# Effective electron mass and effective hole mass for a set of single layers

Listed below are 6 single layers together with their effective electron mass and effective hole mass, as calculated in FLEUR MaX-R8.1 at the LDA (VWN) level. Note for reference: the atomic positions and cells were relaxed with rev-vdW-DF2 before these calculations were run.

| crystal | electron mass (mₑ) | hole mass (mₑ) |
|---|---|---|
| MoTe2 | 0.58 | 0.70 |
| BN | 0.92 | 0.63 |
| MoS2 | 0.46 | 0.57 |
| WMoTe4 | 0.45 | 0.55 |
| WTe2 | 0.32 | 0.42 |
| WS2 | 0.31 | 0.42 |

Of the crystals in the table, 3 contain tungsten. Their effective hole mass averages 0.46 mₑ, against 0.63 mₑ for the others. As a general trend, a crystal with a larger effective electron mass tends to have a larger effective hole mass too. Compare BN with MoTe2. The effective electron mass is 0.92 mₑ for BN and 0.58 mₑ for MoTe2, so BN has the larger effective electron mass, but its effective hole mass is smaller: 0.63 mₑ against 0.70 mₑ.